In the table I have put together the lattice parameter a, formation energy, elastic constant C11 and Debye temperature of 8 crystals with the Heusler structure. I calculated every value myself in VASP at the PBEsol level.

| crystal | a (Å) | formation energy (eV/atom) | C11 (GPa) | elastic Debye temperature (K) |
|---|---|---|---|---|
| NbAlCu2 | 6.04 | -0.0688 | 189.6 | 334.5 |
| TiInCu2 | 6.17 | -0.1505 | 165.0 | 343.8 |
| Li2InPb | 6.85 | -0.2962 | 47.6 | 191.8 |
| MgScAg2 | 6.66 | -0.3015 | 105.3 | 281.0 |
| LaZnHg2 | 7.18 | -0.4182 | 84.2 | 107.7 |
| ZrCo2Sn | 6.20 | -0.4424 | 262.0 | 406.4 |
| Cs2HgTe | 8.80 | -0.7499 | 18.3 | 103.8 |
| Cs2HgSe | 8.46 | -0.7663 | 22.2 | 116.2 |

The formation energy ranges from -0.7663 eV/atom for Cs2HgSe to -0.0688 eV/atom for NbAlCu2. The lattice parameter a and the formation energy mostly move in opposite directions: when the lattice parameter a is larger, the formation energy is usually lower. I noticed at least one case that does not fit. With 6.85 Å, the lattice parameter a of Li2InPb is larger than the 6.20 Å of ZrCo2Sn, but the formation energy of Li2InPb is higher, at -0.2962 eV/atom against -0.4424 eV/atom. The 3 crystals that contain mercury have a mean formation energy of -0.6448 eV/atom, while the others have a mean of -0.2519 eV/atom.